For 16 crystals of space group Pmmm, I calculated the bulk modulus, minimum optical phonon frequency, shear modulus and volume per atom with EAM as implemented in LAMMPS. The results are collected in the following table.

| crystal | bulk modulus (GPa) | min. optical phonon at Γ (cm⁻¹) | shear modulus (GPa) | volume per atom (Å³) |
|---|---|---|---|---|
| Fe3CoNi8 | 159.3 | 108 | 67.8 | 11.12 |
| Fe2CoPd | 154.7 | 109 | 43.4 | 12.46 |
| Fe2CoPt | 169.6 | 87 | 40.3 | 11.94 |
| Fe2CoNi | 140.3 | 84 | 46.2 | 11.37 |
| Co2NiPd | 166.4 | 115 | 53.7 | 12.18 |
| CoNi8Pt3 | 208.7 | 76 | 67.9 | 11.49 |
| TiTaW2 | 209.3 | 97 | 96.0 | 16.73 |
| FeNi2 | 270.6 | 128 | 132.5 | 10.45 |
| Al5Cu | 90.2 | 81 | 33.5 | 15.90 |
| FeCoPd2 | 185.9 | 93 | 59.0 | 13.25 |
| Ni2PdPt | 196.8 | 82 | 56.0 | 12.77 |
| Ta3Mo5 | 239.2 | 86 | 99.8 | 16.37 |
| Fe5Co6Pt | 206.0 | 96 | 73.5 | 11.37 |
| Ni3Pd2Pt3 | 218.7 | 87 | 61.0 | 13.30 |
| CoNi2Cu3 | 135.7 | 85 | 66.4 | 11.41 |
| Co2Ni4PdPt | 186.6 | 101 | 60.8 | 11.84 |

I obtain the largest volume per atom for TiTaW2, with 16.73 Å³, and the smallest for FeNi2, with 10.45 Å³. The minimum optical phonon frequency and the volume per atom do not appear to be related in any clear way here. For the series Fe2CoNi 11.37 Å³, Fe2CoPd 12.46 Å³, Fe2CoPt 11.94 Å³, in which a single element moves down its group, the volume per atom rises at some steps and falls at others.